# Point defects in crystals that contain silicon: gap between filled and empty levels, defect formation energy and outward shift of the neighbours

Listed below are 11 point defects in crystals that contain silicon together with their gap between filled and empty levels, defect formation energy and outward shift of the neighbours, as obtained from calculations with PBE in VASP.

| crystal | crystal structure | defect | gap between filled and empty levels (eV) | defect formation energy (eV) | mean outward shift of neighbours (Å) |
|---|---|---|---|---|---|
| Cr2MoSi6 | C222 | Cr-on-Mo antisite, cell of 36 atoms | 0.23 | 0.2 | −0.04 |
| Si7Sn | Pm | Si vacancy (site 6 of 14), cell of 31 atoms | 0.00 | 1.9 | −0.61 |
| SiGe5N8 | Pm | N vacancy (site 4 of 8), cell of 27 atoms | 0.00 | 2.4 | −0.10 |
| SiGeO4 | P2_1/c | Ge-on-Si antisite, cell of 36 atoms | 2.58 | 3.1 | 0.07 |
| Si3Ge2SnN8 | Pm | Sn-on-Si antisite (site 3 of 3), cell of 28 atoms | 2.16 | 3.1 | 0.21 |
| Si5Ge2 | R-3m | Ge vacancy (next to 1 Ge and 3 Si), cell of 41 atoms | 0.00 | 3.3 | −0.35 |
| HfSiC2 | P3m1 | C-on-Si antisite (site 2 of 3), cell of 36 atoms | 0.54 | 5.0 | −0.22 |
| K6Si2O7 | P2_1/c | O vacancy (site 2 of 4), cell of 29 atoms | 2.15 | 5.6 | −0.10 |
| Si2GeN4 | Cc | N-on-Ge antisite, cell of 28 atoms | 0.21 | 6.9 | −0.07 |
| SiGeSnN4 | P2_1/m | N-on-Ge antisite, cell of 28 atoms | 0.00 | 6.9 | −0.09 |
| Mg2SiSnN4 | I-4 | Si vacancy, cell of 31 atoms | 0.00 | 11.4 | 0.37 |

The defect formation energy ranges from 0.2 eV for the Cr-on-Mo antisite in Cr2MoSi6 to 11.4 eV for the Si vacancy in Mg2SiSnN4. Within this set, the defect formation energy shows no evident dependence on the outward shift of the neighbours. Averaged over the 5 crystals that contain nitrogen, the defect formation energy is 6.1 eV. The average for the other crystals is 3.2 eV.

Only neutral defects are treated, and the pure elements serve as the reservoir for exchanged atoms.